Computed distance to the site's neighbours, density of states near the Fermi level and change in volume per atom for point defects in crystals that contain vanadium

The table lists the calculated distance to the site's neighbours, density of states near the Fermi level and change in volume per atom of 6 point defects in crystals that contain vanadium, obtained at the BEEF-vdW level with VASP.

| crystal | crystal structure | defect | mean distance to neighbours (Å) | DOS within 0.4 eV of the Fermi level (states/eV per atom) | change in volume (%) |
|---|---|---|---|---|---|
| V3Sn | Pm-3n | 8.33% Mo | 2.8951 | 1.313 | 0.801 |
| V3Ge | Pm-3n | Sn-doped, cell of 32 atoms | 2.7582 | 1.290 | 1.693 |
| V3Cu2 | I4/mmm | Ni-doped, cell of 25 atoms | 2.7189 | 0.857 | −0.470 |
| V3Co | Pm-3n | Pt-doped, cell of 32 atoms | 2.6651 | 1.167 | 1.462 |
| VIr | P4/mmm | W-doped, cell of 32 atoms | 2.7281 | 1.084 | 0.639 |
| VB2 | P6/mmm | Hf-doped, cell of 24 atoms | 2.3743 | 0.421 | 3.794 |

At one end of the range was V3Sn with 8.33% Mo, with a density of states near the Fermi level of 1.313 states/eV per atom. At the other was Hf-doped VB2, with 0.421 states/eV per atom. Broadly, the crystals with the higher densities of states near the Fermi level were also those with the larger distances to the site's neighbours. Not every pair followed this tendency. Pt-doped V3Co had the higher density of states near the Fermi level (1.167 states/eV per atom against 0.857 states/eV per atom for Ni-doped V3Cu2), yet its distance to the site's neighbours was smaller: 2.6651 Å against 2.7189 Å.